## Computed elastic constant C11, minimum optical phonon frequency and elastic constant C44 across crystals that contain thallium

This table gives the elastic constant C11, minimum optical phonon frequency and elastic constant C44 of 9 crystals that contain thallium as calculated with SevenNet-0 in SevenNet.

| crystal | C11 (GPa) | min. optical phonon at Γ (cm⁻¹) | C44 (GPa) |
|---|---|---|---|
| In3TlN4 (P3m1) | 169 | 45.65 | 37.27 |
| Tl2O3 (R-3c) | 173 | 66.51 | 26.44 |
| AlTlAsP (P3m1) | 89 | 19.65 | 14.25 |
| In3TlAs4 (P3m1) | 62 | 27.67 | 13.64 |
| In3TlSb4 (P3m1) | 52 | 21.75 | 9.58 |
| KTlSnF6 (P3m1) | 42 | −41.30 | 7.60 |
| Zr3Tl (Pm-3n) | 146 | 31.36 | 5.62 |
| Li6Tl5Cd (P3m1) | 36 | 18.01 | 5.18 |
| TlAgO2 (R-3m) | 105 | 60.72 | 4.66 |

Crystals with a higher elastic constant C11 tend to have a higher minimum optical phonon frequency as well. The tendency does not hold for In3TlN4 compared with TlAgO2. With 169 GPa its elastic constant C11 is higher than the 105 GPa of TlAgO2, while its minimum optical phonon frequency of 45.65 cm⁻¹ is lower than 60.72 cm⁻¹. The phonon frequencies are listed in the table below, and any negative entry is to be read as an imaginary frequency. Where such an entry appears, the structure is not stable in the form given.